# Computed densities of states near the Fermi level for a set of crystals of three elements

For 11 crystals of three elements, the densities of states near the Fermi level were calculated with LDA using GPAW, and the results are collected in the following table. Structural relaxation had been carried out with PBE before the properties were calculated. The column for the mean atomic mass requires no calculation, as its values are determined by the chemical formula alone.

| crystal | structure | mean atomic mass (u) | DOS within 0.2 eV of the Fermi level (states/eV per atom) |
|---|---|---|---|
| NbAl4Mo | F222 | 49.5 | 0.836 |
| Zr2CrSi6 | C222 | 44.8 | 0.354 |
| Zr2MnAl | Heusler | 66.1 | 0.519 |
| HfWO4 | I-4m2 | 71.1 | 0.475 |
| Al4NiPt | I422 | 60.3 | 0.401 |
| CuPdSn8 | C222 | 112.0 | 0.428 |
| MnMoGe2 | P2_1 | 74.0 | 0.707 |
| ZrTa3Ge4 | Pmm2 | 115.6 | 0.456 |
| TiNbSi4 | Amm2 | 42.2 | 0.445 |
| NiAuSb2 | P-3m1 | 124.8 | 0.442 |
| AlCoMo | P31m | 60.6 | 0.858 |

The density of states near the Fermi level ranges from 0.354 states/eV per atom for Zr2CrSi6 to 0.858 states/eV per atom for AlCoMo. The mean atomic mass and the density of states near the Fermi level do not appear to be related in any consistent way for these crystals.